For 10 crystals of space group P6_3/mmc, the density of states near the Fermi level, formation energy and volume per atom were computed at the PBE level in VASP and are listed here.

```
crystal	DOS within 0.2 eV of the Fermi level (states/eV per atom)	formation energy (eV/atom)	volume per atom (Å³)
V2GaN	0.8	-0.783	11.814
TiC	0.1	-0.644	12.139
AlWN2	0.3	-0.520	9.513
LaMoGe3	0.4	-0.482	20.118
MnNiGe	0.7	-0.235	12.674
TiCuSb	1.2	-0.166	17.090
ZrCuPb	0.4	-0.088	19.884
WP	1.0	0.273	17.952
InPb2N	0.5	0.391	24.062
CrSi	0.6	0.457	17.359
```

The formation energy was highest for CrSi (0.457 eV/atom) and lowest for V2GaN (-0.783 eV/atom). As a tendency, a larger volume per atom went with a higher formation energy in this table. LaMoGe3 and CrSi went against the tendency. The volume per atom was larger for LaMoGe3 (20.118 Å³) than for CrSi (17.359 Å³), while the formation energy of LaMoGe3 (-0.482 eV/atom) was lower than that of CrSi (0.457 eV/atom). TiCuSb and CrSi were close in volume per atom, at 17.090 Å³ and 17.359 Å³, yet far apart in formation energy, at -0.166 eV/atom and 0.457 eV/atom.